### Crystals that contain iron: mean nearest-neighbour distance, density of states near the Fermi level and formation energy

Below are 16 crystals that contain iron with their mean nearest-neighbour distance, density of states near the Fermi level and formation energy. The values come from calculations with PBEsol, run in the unnamed plane-wave code.

```
crystal,structure,mean nearest-neighbour distance (Å),DOS within 0.2 eV of the Fermi level (states/eV per atom),formation energy (eV/atom)
FeCoNiSi6,Imm2,2.30,0.394,-0.52
FeNi3B4,Pm,1.94,0.421,-0.36
AlFe2B2,Cmmm,1.99,0.504,-0.46
CrFeSe2,P-3m1,2.52,0.607,-0.22
Li2FeCoO4,I-4m2,1.91,0.625,-1.51
MnFeNi5Pd,Immm,2.52,0.760,-0.06
FeMoSi2,P2_1,2.33,0.778,-0.44
Fe5CoNi4,P2/m,2.46,0.798,-0.03
FeNi,C2,2.45,0.845,-0.01
FeCuSe2,P-42m,2.35,0.920,-0.11
FeMoGe,P-62m,2.43,0.959,-0.11
MnFe3,P4/mmm,2.41,1.025,0.04
FeNi3Pd3Pt,P-4m2,2.56,1.066,-0.03
FeCo2Ni3,P4mm,2.44,1.085,0.00
FeCo6,R-3m,2.45,1.118,0.04
FePd,CsCl type,2.60,1.443,0.11
```

The density of states near the Fermi level ranges from 0.394 states/eV per atom for FeCoNiSi6 to 1.443 states/eV per atom for FePd. Crystals with a higher formation energy mostly have a higher density of states near the Fermi level. One exception is FeNi3B4. It has a higher formation energy than Li2FeCoO4 (−0.36 eV/atom against −1.51 eV/atom), but a lower density of states near the Fermi level (0.421 states/eV per atom against 0.625 states/eV per atom).